The table lists the elastic constant C12, elastic constant C33, density and Poisson's ratio of 9 crystals that contain palladium, as calculated with PBE in the unnamed code.

| crystal | C12 (GPa) | C33 (GPa) | density (g/cm³) | Poisson's ratio |
|---|---|---|---|---|
| Pd2BiAs (P-6m2) | 96.8 | 113.2 | 9.997 | 0.44 |
| Pd2SiGe (P4/mmm) | 119.0 | 162.8 | 8.595 | 0.42 |
| Pd2Si (I4/mmm) | 143.7 | 184.2 | 8.505 | 0.38 |
| HfPdBi (I4mm) | 70.4 | 94.1 | 12.267 | 0.37 |
| PdPtSn2 (P-3m1) | 105.7 | 202.9 | 10.743 | 0.36 |
| CaPd5 (P6/mmm) | 80.4 | 222.5 | 8.600 | 0.31 |
| KPd2As2 (P4/mmm) | 20.8 | 43.8 | 6.342 | 0.29 |
| LaAl3Pd (I4mm) | 45.4 | 133.8 | 5.246 | 0.29 |
| Mn2Pd (P-3m1) | 54.8 | 212.3 | 8.116 | 0.26 |

Pd2BiAs shows the highest Poisson's ratio of the table and Mn2Pd the lowest. Crystals with a higher elastic constant C12 mostly have a higher Poisson's ratio as well. One exception is given by Pd2Si and Pd2BiAs, with values of elastic constant C12 of 143.7 GPa and 96.8 GPa and values of Poisson's ratio of 0.38 and 0.44. Here the crystal with the higher elastic constant C12, Pd2Si, has the lower Poisson's ratio.